### Calculated mean nearest-neighbour distance, elastic constant C44, elastic constant C11 and formation energy for crystals that contain arsenic

Here we collect 14 crystals that contain arsenic. For each, the mean nearest-neighbour distance, elastic constant C44, elastic constant C11 and formation energy were calculated with PBE, using GPAW.

| crystal | mean nearest-neighbour distance (Å) | C44 (GPa) | C11 (GPa) | formation energy (eV/atom) |
|---|---|---|---|---|
| Ru2SiAs (Heusler) | 2.6108 | 100.15 | 332.01 | -0.2093 |
| AlAs (zinc blende) | 2.4837 | 50.94 | 104.03 | -0.4859 |
| Al3AsP2 (P3m1) | 2.4007 | 39.12 | 144.45 | -0.5782 |
| MnAs2O6 (P-31m) | 1.9115 | 37.92 | 314.33 | -1.2072 |
| PdAs2 (Pa-3) | 2.4835 | 37.70 | 218.81 | -0.3125 |
| GaAlAs2 (P3m1) | 2.4876 | 31.64 | 122.28 | -0.4060 |
| Al2GaSb2As (P3m1) | 2.5894 | 28.19 | 98.86 | -0.2438 |
| Li3As (P6_3/mmc) | 2.5586 | 20.99 | 87.64 | -0.7161 |
| Sr2AsH (P4/mmm) | 2.7287 | 14.77 | 78.24 | -0.8495 |
| NaCuAs (P6_3/mmc) | 2.6431 | 10.83 | 115.19 | -0.2087 |
| Na3As (P6_3/mmc) | 2.9663 | 9.61 | 44.10 | -0.4210 |
| ScAlAs2 (P3m1) | 2.5255 | 9.38 | 83.03 | -0.6293 |
| RbAsF6 (R-3) | 1.9300 | 4.40 | 18.28 | -2.3989 |
| ScAsO4 (I-4) | 1.7529 | 3.78 | 26.83 | -2.1374 |

Crystals with a higher elastic constant C44 mostly have a higher elastic constant C11 as well, although this is a tendency rather than a strict rule. Compare AlAs with PdAs2. Although the elastic constant C44 of AlAs (50.94 GPa) is higher than that of PdAs2 (37.70 GPa), the elastic constant C11 of AlAs (104.03 GPa) is lower than that of PdAs2 (218.81 GPa). Ru2SiAs has the highest elastic constant C11 of the table, 332.01 GPa. At the other end is RbAsF6, with 18.28 GPa.